### Minimum direct gap and effective hole mass for a set of sheets that contain selenium

For 9 sheets that contain selenium I calculated the minimum direct gap and effective hole mass with LDA, running the calculations in PySCF. The table lists the results. I took the crystal structures as relaxed with r2SCAN+D3(BJ) and did not relax them again.

<table>
<tr><th>crystal</th><th>form</th><th>minimum direct gap (eV)</th><th>hole mass (mₑ)</th></tr>
<tr><td>WSeS</td><td>single layer</td><td>1.784</td><td>0.37</td></tr>
<tr><td>Sn4Se5S3</td><td>2 layers</td><td>0.814</td><td>0.39</td></tr>
<tr><td>Sn3Se2S4</td><td>single layer</td><td>1.448</td><td>0.43</td></tr>
<tr><td>WTeSe</td><td>single layer</td><td>1.396</td><td>0.45</td></tr>
<tr><td>Sb4Te2Se3S</td><td>single layer</td><td>0.972</td><td>0.53</td></tr>
<tr><td>Sb4Se3S3</td><td>2 layers</td><td>0.904</td><td>0.76</td></tr>
<tr><td>AgSbP2Se6</td><td>2 layers</td><td>1.278</td><td>0.85</td></tr>
<tr><td>W2SeS3</td><td>2 layers</td><td>1.710</td><td>0.92</td></tr>
<tr><td>WMoSe4</td><td>2 layers</td><td>1.391</td><td>1.24</td></tr>
</table>

In this table WMoSe4 reaches the largest effective hole mass, 1.24 mₑ, while WSeS has the smallest effective hole mass, 0.37 mₑ. In this table I see no clear relation between the effective hole mass and the minimum direct gap. I split the table into the 6 crystals that contain sulfur and the others. The mean effective hole mass is 0.57 mₑ for the first group and 0.85 mₑ for the second.